How crystals that contain indium differ in density, bulk modulus, mean nearest-neighbour distance and Debye temperature

Here are 9 crystals that contain indium, with their density, bulk modulus, mean nearest-neighbour distance and Debye temperature as calculated with PET-OMat-S using UPET.

```
crystal      structure  density (g/cm³)  bulk modulus (GPa)  mean nearest-neighbour distance (Å)  elastic Debye temperature (K)
InBAsP            Pmm2              5.0                81.0                                 2.20                         281.46
AlGa2InSb4       P-4m2              5.0                41.8                                 2.72                         228.67
ScGa2In3N6          Cm              5.9               131.8                                 2.04                         443.82
ScAl2In3N6        P2/m              6.4               182.0                                 2.19                         595.22
YScIn2N4          Pmm2              6.6               157.6                                 2.32                         507.03
La3InN           Pm-3m              6.7                64.0                                 2.78                         270.83
YInN2             C2/m              6.9               146.7                                 2.37                         494.02
NaEuInHg        P4/nmm              7.2                24.8                                 3.31                         141.97
In3Ni6CuAu2       Pmm2              9.7               117.9                                 2.53                         266.35
```

ScAl2In3N6 tops the list for Debye temperature with 595.22 K, while NaEuInHg comes last with 141.97 K. By and large, the higher the Debye temperature, the higher the bulk modulus. InBAsP and In3Ni6CuAu2 go against this tendency. InBAsP has the higher Debye temperature (281.46 K against 266.35 K), yet its bulk modulus is lower than that of In3Ni6CuAu2: 81.0 GPa compared with 117.9 GPa. On average, the Debye temperature comes to 515.36 K for the 3 crystals that contain scandium, and to 280.55 K for the rest.